Calculated Poisson's ratio, band gap and effective electron mass for crystals of three elements

This table gives calculated Poisson's ratio, band gap and effective electron mass for 14 crystals of three elements. All values come from PBEsol calculations that we run in VASP 6.6.1.

| crystal | structure | Poisson's ratio | band gap (eV) | electron mass (mₑ) |
|---|---|---|---|---|
| Hf5GeN8 | F-43m | 0.294 | 0.760 | 0.60 |
| TiPtGe | half-Heusler | 0.331 | 0.887 | 0.54 |
| BaZrO3 | cubic perovskite | 0.249 | 3.164 | 0.48 |
| NaSbO3 | R-3 | 0.294 | 2.788 | 0.39 |
| InTlS2 | I4/mcm | 0.299 | 0.651 | 0.37 |
| SrAl2C2 | P-3m1 | 0.165 | 0.359 | 0.34 |
| Sr2CaTe3 | P-3m1 | 0.246 | 1.466 | 0.33 |
| KGaO2 | R-3m | 0.279 | 3.256 | 0.32 |
| Na3LiBr4 | Pm-3m | 0.259 | 4.191 | 0.32 |
| In2TeS4 | I4/m | 0.210 | 1.414 | 0.28 |
| Al2CO | P-4m2 | 0.253 | 0.919 | 0.26 |
| Zn3Br4F2 | I4/mmm | 0.326 | 1.634 | 0.25 |
| Ag3SBr | R3 | 0.392 | 0.597 | 0.21 |
| YAgSe2 | P3m1 | 0.386 | 1.516 | 0.20 |

Ag3SBr has the highest Poisson's ratio in the table (0.392), and SrAl2C2 has the lowest Poisson's ratio (0.165). For this set of crystals, knowing the Poisson's ratio tells us little about the effective electron mass. Hf5GeN8 and InTlS2 have nearly the same Poisson's ratio (0.294 and 0.299), but their effective electron masses differ clearly (0.60 mₑ and 0.37 mₑ).